Crystals of four elements: minimum direct gap, effective electron mass and effective hole mass

We calculate the minimum direct gap, effective electron mass and effective hole mass of 19 crystals of four elements with PBE+D3(BJ) in VASP and collect the values in the table below. The structures come from a prior relaxation with PBEsol. Unlike the other columns, the mean atomic mass follows directly from the formula.

```
crystal               minimum direct gap (eV)  mean atomic mass (u)  electron mass (mₑ)  hole mass (mₑ)
AlGaInAs3 (Imm2)                        0.510                    73               0.040           0.095
Cs2Pb2Br3Cl3 (P-4m2)                    1.735                   103               0.232           0.165
GaBSbAs (R3m)                           0.798                    69               0.304           0.147
MgZnSi2O6 (R3)                          4.797                    24               0.387           2.224
LiAgCS3 (Cc)                            1.555                    37               1.998           1.021
MgZn2CdS4 (P3m1)                        1.923                    49               0.191           0.526
MgZn2CdO4 (R3m)                         0.568                    41               0.165           0.599
Al2GaInN4 (P-42m)                       1.935                    37               0.209           0.490
Cd3HgSe2S2 (Pmm2)                       0.362                    95               0.050           0.141
CsRbPb2F6 (P4/mmm)                      2.788                    75               0.459           0.361
AlGa4SbAs4 (I-4m2)                      0.421                    73               0.035           0.085
BaSn2PbO6 (Amm2)                        1.825                    68               0.237           1.430
RbGeI2Br (Cm)                           0.762                    98               0.256           0.126
AlInHgTe4 (I-4)                         1.040                   122               0.105           0.203
LaLuAl2O6 (P4/nbm)                      3.554                    46               0.657           1.099
Mg7PbTe2Se6 (Amm2)                      2.041                    69               0.570           2.303
Mg2SiSnN4 (I-4)                         2.473                    31               0.261           1.087
Al2GaSb2As (Cm)                         0.359                    74               0.069           0.136
CsCSN (Pnma)                            4.252                    48               0.896           4.256
```

A larger effective hole mass tends to go with a larger minimum direct gap. MgZn2CdO4 breaks the pattern relative to Cs2Pb2Br3Cl3. Its effective hole mass is larger (0.599 mₑ against 0.165 mₑ), and still its minimum direct gap is smaller (0.568 eV against 1.735 eV). Of all entries, MgZnSi2O6 reaches the largest minimum direct gap (4.797 eV), while Al2GaSb2As stays at the smallest (0.359 eV). Crystals that contain arsenic (4 of them) reach a mean minimum direct gap of 0.522 eV, against 2.107 eV for the rest.